How crystals that contain rubidium compare: volume per atom, band gap and formation energy

Here are 10 crystals that contain rubidium with their volume per atom, band gap and formation energy. None of these numbers were measured. They come from PBE calculations run in SIESTA.

```
crystal    structure  volume per atom (Å³)  band gap (eV)  formation energy (eV/atom)
RbScF4        P4/mbm                 17.22            6.1                     -3.8611
RbF        rock salt                 23.40            5.5                     -2.8597
Rb2HCl        P4/mbm                 29.52            3.4                     -1.1792
RbScTi2O6      I-42m                 11.57            1.9                     -2.9657
Rb2Sn2O3        R-3m                 24.84            1.3                     -1.4334
RbSrInP2       P-4m2                 37.56            0.4                     -0.5292
RbHg2           Imma                 32.43            0.0                     -0.2823
RbHg4As3      P4/mmm                 26.84            0.0                     -0.1462
RbScRu2O6      I-42m                 11.95            0.0                     -1.6473
Rb3NaO12       I-42m                 18.32            0.0                     -0.6821
```

At the top for formation energy stands RbHg4As3, with -0.1462 eV/atom. At the bottom stands RbScF4, with -3.8611 eV/atom. Sort the crystals by formation energy, and the volume per atom mostly climbs along with it. Not every crystal fits. RbHg4As3 has a higher formation energy than RbSrInP2, -0.1462 eV/atom against -0.5292 eV/atom. Yet its volume per atom is smaller, 26.84 Å³ against 37.56 Å³. On average, the formation energy is -2.8247 eV/atom for the 3 crystals that contain scandium, and -1.0160 eV/atom for the others.